## Computed density of states near the Fermi level and formation energy in crystals that contain nickel

For 15 crystals that contain nickel, the density of states near the Fermi level and formation energy were calculated with PBE, using CP2K. The values are collected below. The mean atomic mass is read off the formula, so it does not depend on the calculations.

| crystal | structure | mean atomic mass (u) | DOS within 0.2 eV of the Fermi level (states/eV per atom) | formation energy (eV/atom) |
|---|---|---|---|---|
| ZrAlNi | P-62m | 59 | 0.54 | −0.666 |
| NiPtSiGe | P2_1/m | 89 | 0.37 | −0.471 |
| Ni2Pd2SiGe3 | Pm | 72 | 0.33 | −0.368 |
| Ni2Pt4Ge3 | Amm2 | 124 | 0.30 | −0.311 |
| Al5Ni2 | R-3m | 36 | 0.42 | −0.262 |
| TaNiSiGe | Pm | 85 | 0.45 | −0.236 |
| Ni4Si3Sn | R3 | 55 | 0.45 | −0.167 |
| AlNiCu2 | P3m1 | 53 | 0.47 | −0.117 |
| NiSiAs | half-Heusler | 54 | 0.59 | −0.099 |
| Ni3Sn2Sb2 | C2/m | 94 | 0.44 | −0.083 |
| Ni5B | I4/mmm | 51 | 0.96 | 0.061 |
| CdNi2Ag2Ge | P-6m2 | 86 | 0.54 | 0.068 |
| In2Ni3Ag | I4mm | 86 | 0.69 | 0.069 |
| Ni3Ag3Mo2 | Pm | 86 | 0.93 | 0.396 |
| NiSnN2 | P3m1 | 51 | 0.64 | 0.547 |

Of the crystals in the table, Ni5B has the highest density of states near the Fermi level, 0.96 states/eV per atom, and Ni2Pt4Ge3 the lowest, 0.30 states/eV per atom. Crystals with a higher density of states near the Fermi level mostly have a higher formation energy as well, though not in every case. Compare ZrAlNi and Ni3Sn2Sb2: the density of states near the Fermi level is 0.54 states/eV per atom for ZrAlNi and 0.44 states/eV per atom for Ni3Sn2Sb2, while the formation energy is −0.666 eV/atom and −0.083 eV/atom. So here the higher density of states near the Fermi level goes with the lower formation energy. The tendency also breaks for Ni5B and NiSnN2. The density of states near the Fermi level is higher for Ni5B (0.96 states/eV per atom) than for NiSnN2 (0.64 states/eV per atom), yet the formation energy is lower for Ni5B (0.061 eV/atom) than for NiSnN2 (0.547 eV/atom). The 3 crystals that contain silver have a mean density of states near the Fermi level of 0.72 states/eV per atom, the others one of 0.50 states/eV per atom. Some of these crystals exist only on paper. Calculations like these do not show which of them can be made.